Using GPAW at the PBEsol level, the band gap and formation energy were worked out for 9 crystals of space group Pbam that contain oxygen, as the table shows.

```
crystal	band gap (eV)	formation energy (eV/atom)
Sr2Mn2O5	0.000	-2.268
Cd2SiO4	1.025	-1.715
Zn2SnO4	1.277	-1.561
Zn2SiO4	2.314	-1.934
Nb2O5	2.502	-2.665
Ca2SnO4	2.857	-2.580
BaTa2O6	2.858	-3.042
Mg2SnO4	2.920	-2.316
Mg2SiO4	4.588	-2.738
```

The largest band gap belonged to Mg2SiO4 (4.588 eV), the smallest to Sr2Mn2O5 (0.000 eV). The band gap and the formation energy tended to move in opposite directions in this table. One exception was Zn2SnO4 compared with Sr2Mn2O5. Its band gap was larger, at 1.277 eV versus 0.000 eV, but its formation energy, at -1.561 eV/atom, was higher than the -2.268 eV/atom of Sr2Mn2O5.